For 10 crystals of three elements, I calculated the density, volume per atom and formation energy with TM in VASP 6.6.1, and the results are in the table below. The mean atomic mass in the table is not a calculated result. It follows directly from the formula.

```
crystal	density (g/cm³)	volume per atom (Å³)	formation energy (eV/atom)	mean atomic mass (u)
LiInO2 (R-3m)	5.9	10.9	-1.856	38.44
NbVN2 (Pmm2)	7.3	9.7	-1.229	42.97
NbInO4 (P2/c)	6.2	12.2	-2.367	45.29
SrReF6 (R-3m)	6.0	13.4	-2.803	48.48
ScIn5N6 (P3m1)	6.3	15.4	-0.264	58.59
Y3CuN (Pm-3m)	5.4	21.0	-0.647	68.85
LiInSe2 (R-3m)	5.5	21.0	-0.875	69.93
In3P2N (I-4m2)	5.4	21.7	0.004	70.07
TaCu3Se4 (P-43m)	6.7	21.3	-0.202	85.93
MgWSe4 (P2/c)	6.3	23.2	-0.424	87.34
```

In terms of formation energy, the range runs from −2.803 eV/atom for SrReF6 up to 0.004 eV/atom for In3P2N. Broadly speaking, a crystal with a higher formation energy also has a larger volume per atom, but the pattern is not strict.

Against this, NbVN2 has a higher formation energy than SrReF6 (−1.229 eV/atom against −2.803 eV/atom), while its volume per atom is smaller: 9.7 Å³ against 13.4 Å³. A mean formation energy of −0.534 eV/atom holds for the 4 crystals that contain nitrogen, compared with −1.421 eV/atom for the others.